**Results for crystals that contain zirconium: formation energy and density**

Below are the calculated formation energy and density of 10 crystals that contain zirconium. The calculations used SevenNet-0 as implemented in SevenNet.

| crystal | structure | formation energy (eV/atom) | density (g/cm³) |
|---|---|---|---|
| ZrSiO4 | I-4m2 | -2.784 | 4.25 |
| ZrSiO4 | P-4m2 | -2.538 | 4.84 |
| Sr3Zr2O7 | I4/mmm | -3.151 | 4.99 |
| Zr2TiSnO8 | I-4m2 | -2.712 | 4.99 |
| ZrSiGe2O8 | C2/m | -2.237 | 5.38 |
| Sr2ZrSnO6 | C2/m | -2.783 | 5.67 |
| Zr3TaGe2C2 | Cmm2 | -0.202 | 6.40 |
| ZrHfGeSnO8 | I-4 | -2.550 | 7.24 |
| ZrRu2Pb3O9 | Cmmm | -1.441 | 8.64 |
| ZrHf6C7 | R-3m | -0.982 | 11.68 |

In density, the table spans from ZrSiO4 (I-4m2), at 4.25 g/cm³, up to ZrHf6C7, at 11.68 g/cm³. As a rule, though not without exceptions, the density is higher for crystals whose formation energy is higher. A departure from this pattern is seen for ZrSiO4 (P-4m2) and Sr2ZrSnO6. Their formation energies are -2.538 eV/atom and -2.783 eV/atom, so ZrSiO4 (P-4m2) has the higher formation energy, but the densities are 4.84 g/cm³ and 5.67 g/cm³, so the density of ZrSiO4 (P-4m2) is lower. Here, too, the tendency does not hold. For ZrSiGe2O8, the formation energy is higher than for ZrHfGeSnO8 (-2.237 eV/atom and -2.550 eV/atom), whereas the density is lower (5.38 g/cm³ and 7.24 g/cm³). Of the crystals in the table, 3 contain silicon. Their mean density is 4.82 g/cm³, against 7.09 g/cm³ for the others.